# Summary of band gap and effective hole mass across crystals of space group P3m1

Below are band gap and effective hole mass of 7 crystals of space group P3m1. All values come from PBE calculations run in SIESTA. Relaxation was done separately, with LDA, ahead of these calculations.

```
crystal     band gap (eV)  hole mass (mₑ)
ScAl2GaN4           2.923            0.91
MgZnO2              1.821            1.05
ScAl2InN4           1.770            0.83
ScAlInN3            1.675            0.70
TiSiC2              1.077            0.98
TiGe3C4             1.053            0.54
Ge2SnTe2Se          0.318            0.06
```

The band gap spans 0.318 eV (Ge2SnTe2Se) to 2.923 eV (ScAl2GaN4). The effective hole mass and the band gap tend to rise together, with some exceptions. Not every pair follows this. For TiSiC2 the effective hole mass is 0.98 mₑ, for ScAl2InN4 it is 0.83 mₑ, yet the band gap of TiSiC2, at 1.077 eV, is smaller than the 1.770 eV of ScAl2InN4.